Calculated net spin moments per atom for crystals with the spinel structure

Below are net spin moments per atom of 9 crystals with the spinel structure. None of the values is measured. They were computed in Quantum ESPRESSO 7.5 with LDA. All crystal structures come from an earlier relaxation with PBE. The mean atomic mass is not a calculated result. It follows from the formula.

```json
[
  {"crystal": "MgNi2O4", "net moment per atom (μB)": 0.28, "mean atomic mass (u)": 29.38},
  {"crystal": "AlNi2O4", "net moment per atom (μB)": 0.43, "mean atomic mass (u)": 29.77},
  {"crystal": "Co2SiO4", "net moment per atom (μB)": 0.86, "mean atomic mass (u)": 29.99},
  {"crystal": "ZnCr2O4", "net moment per atom (μB)": 0.86, "mean atomic mass (u)": 33.34},
  {"crystal": "Co2CuO4", "net moment per atom (μB)": 0.13, "mean atomic mass (u)": 35.06},
  {"crystal": "ZnNi2O4", "net moment per atom (μB)": 0.27, "mean atomic mass (u)": 35.25},
  {"crystal": "Ga2CuO4", "net moment per atom (μB)": 0.00, "mean atomic mass (u)": 38.14},
  {"crystal": "ZnCr2S4", "net moment per atom (μB)": 0.85, "mean atomic mass (u)": 42.52},
  {"crystal": "ZnCr2Se4", "net moment per atom (μB)": 0.85, "mean atomic mass (u)": 69.32}
]
```

ZnCr2O4 and ZnCr2Se4 have nearly the same net spin moment per atom: 0.86 μB and 0.85 μB. Their mean atomic masses differ clearly: 33.34 u and 69.32 u. There is no clear pattern between the net spin moment per atom and the mean atomic mass in this data. The 3 crystals that contain chromium have a mean net spin moment per atom of 0.85 μB. The others average 0.33 μB.